The table lists 7 crystals of space group I4mm with their formation energy, Drude plasma energy, basal-plane product of resistivity and mean free path and volume per atom. All values were calculated with PBEsol in VASP.

| crystal | formation energy (eV/atom) | Drude plasma energy (eV) | basal-plane product of resistivity and mean free path (×10⁻¹⁶ Ω m²) | volume per atom (Å³) |
|---|---|---|---|---|
| Ti2VC2N | -1.127 | 5.1 | 8.4 | 9.3 |
| LaGa3Pt | -0.849 | 4.5 | 13.7 | 19.6 |
| SrGa3Pt | -0.681 | 5.6 | 10.7 | 20.1 |
| AlNiCu | -0.358 | 6.9 | 7.2 | 11.7 |
| AlCoAg | -0.103 | 4.6 | 11.5 | 13.4 |
| NbWMo | -0.098 | 7.2 | 8.2 | 16.1 |
| Cu2AgAuSn2 | -0.054 | 7.0 | 9.4 | 17.8 |

Crystals with a higher formation energy mostly have a higher Drude plasma energy as well. An exception to the trend: AlCoAg has a higher formation energy than SrGa3Pt (-0.103 eV/atom against -0.681 eV/atom), but a lower Drude plasma energy (4.6 eV against 5.6 eV). The highest formation energy belongs to Cu2AgAuSn2, at -0.054 eV/atom. The lowest belongs to Ti2VC2N, at -1.127 eV/atom.